We computed formation energy, mean nearest-neighbour distance and density with r2SCAN in the unnamed code for 16 crystals that contain platinum, and the table gives the results. The mean atomic mass in the table is not a calculated result: it follows directly from the chemical formula.

| crystal | formation energy (eV/atom) | mean atomic mass (u) | mean nearest-neighbour distance (Å) | density (g/cm³) |
|---|---|---|---|---|
| Cs2PtC2 (P-3m1) | -0.228 | 96.98 | 2.233 | 5.505 |
| TiPtSi2 (Pmc2_1) | -0.515 | 74.78 | 2.408 | 8.444 |
| Ti4CoPt3Si8 (Pm) | -0.481 | 66.27 | 2.417 | 7.275 |
| PdPt3SiGe3 (Pm) | -0.513 | 117.20 | 2.463 | 12.133 |
| Al3Pt (P6_3/mmc) | -0.522 | 69.01 | 2.510 | 7.271 |
| HfPtSi (Pnma) | -1.164 | 133.89 | 2.557 | 13.896 |
| Mn2Fe2Ni7Pt5 (P2) | -0.315 | 100.49 | 2.558 | 13.082 |
| PtGe (I-4m2) | -0.027 | 133.86 | 2.566 | 13.056 |
| AlPt3 (I4/mcm) | -0.734 | 153.06 | 2.598 | 17.227 |
| PdPt3Te5Se3 (R3) | -0.250 | 130.55 | 2.652 | 9.524 |
| PtRu3 (Cu3Au type) | 0.059 | 124.57 | 2.699 | 14.876 |
| TaPt2Mo (Pmm2) | -0.532 | 166.77 | 2.764 | 17.718 |
| TaPt4 (I4/m) | -0.593 | 192.25 | 2.772 | 20.492 |
| Ta2PtRu (I4/mmm) | -0.517 | 164.51 | 2.801 | 17.163 |
| La3Pt3Bi4 (I-43d) | -1.025 | 183.79 | 2.942 | 11.408 |
| LaTiPt2 (Heusler) | -0.719 | 144.23 | 2.987 | 11.672 |

On the whole, the mean nearest-neighbour distance follows the mean atomic mass: a crystal with a higher mean atomic mass usually has a larger mean nearest-neighbour distance. The tendency does not hold for HfPtSi compared with PtRu3. Although the mean atomic mass of HfPtSi is higher, at 133.89 u against 124.57 u, its mean nearest-neighbour distance of 2.557 Å is smaller than the 2.699 Å of PtRu3. Likewise, when we compare TaPt2Mo with LaTiPt2, we see a higher mean atomic mass for TaPt2Mo (166.77 u vs. 144.23 u) together with a smaller mean nearest-neighbour distance (2.764 Å vs. 2.987 Å). The largest mean nearest-neighbour distance in the table belongs to LaTiPt2 (2.987 Å), the smallest to Cs2PtC2 (2.233 Å).